The lattice parameters c given below for 9 crystals of space group Cmc2_1 that contain sulfur come from calculations with Stillinger-Weber in LAMMPS. The mean atomic mass listed in the table is taken from the formula rather than from the calculations.

```json
[
  {"crystal": "Zn2CdS3", "mean atomic mass (u)": 56.56, "c (Å)": 6.432},
  {"crystal": "Zn3Se2S", "mean atomic mass (u)": 64.36, "c (Å)": 6.452},
  {"crystal": "Zn2CdSeS2", "mean atomic mass (u)": 64.38, "c (Å)": 6.509},
  {"crystal": "Zn3TeS2", "mean atomic mass (u)": 64.64, "c (Å)": 6.537},
  {"crystal": "Cd3SeS2", "mean atomic mass (u)": 80.05, "c (Å)": 6.817},
  {"crystal": "Cd2HgS3", "mean atomic mass (u)": 86.93, "c (Å)": 6.746},
  {"crystal": "Cd3Se2S", "mean atomic mass (u)": 87.87, "c (Å)": 6.899},
  {"crystal": "CdHg2SeS2", "mean atomic mass (u)": 109.45, "c (Å)": 6.847},
  {"crystal": "CdHg2Se2S", "mean atomic mass (u)": 117.27, "c (Å)": 6.910}
]
```

CdHg2Se2S stands out with the largest lattice parameter c, 6.910 Å, whereas the smallest value, 6.432 Å, is found for Zn2CdS3. There is a general tendency for the mean atomic mass to be higher where the lattice parameter c is larger. Cd3SeS2 and Cd2HgS3 run against this tendency. Although the lattice parameter c of Cd3SeS2 is larger, 6.817 Å as against 6.746 Å, its mean atomic mass (80.05 u) is lower than that of Cd2HgS3 (86.93 u).